### Films that contain nickel and their density of states near the Fermi level and work function

The table lists 12 films that contain nickel. For each, it gives the density of states near the Fermi level and work function. All values were calculated with revPBE in GPAW 26.7.0. The crystal structures were relaxed beforehand with PBEsol.

| crystal | crystal structure | film | DOS within 0.2 eV of the Fermi level (states/eV per atom) | work function (eV) |
|---|---|---|---|---|
| NiCu(10-10) | R-3m | 6.4 Å | 1.224 | 4.63 |
| MnNi3(111) | Cu3Au type | 8.1 Å | 1.164 | 4.71 |
| AlNi2Pt(110) | – | 8 Å, Pt at the surface | 0.772 | 4.94 |
| NiS2(110) | Pa-3 | 5.9 Å | 0.673 | 4.96 |
| Fe3NiB4(001) | – | 8 Å, Ni at the surface | 0.651 | 4.87 |
| TiAlNi2(110) | – | 8 Å, Ti at the surface | 0.588 | 3.95 |
| AlNi(110) | – | 8 Å, Al at the surface | 0.530 | 4.62 |
| AlGaNi2(110) | – | 8 Å, Ga at the surface | 0.526 | 4.62 |
| ZrNiSi2(010) | Pmn2_1 | 11.3 Å | 0.496 | 3.11 |
| NiSi2(0001) | CdI2 type | 21.2 Å | 0.433 | 5.28 |
| NiB(001) | Cmcm | 10.4 Å | 0.283 | 5.10 |
| CoNiSi4(101) | P4/mmm | 12.3 Å | 0.256 | 4.83 |

In this set, the work function does not follow the density of states near the Fermi level in any clear way. The top value of the density of states near the Fermi level belongs to NiCu(10-10): 1.224 states/eV per atom. The bottom value belongs to CoNiSi4(101): 0.256 states/eV per atom.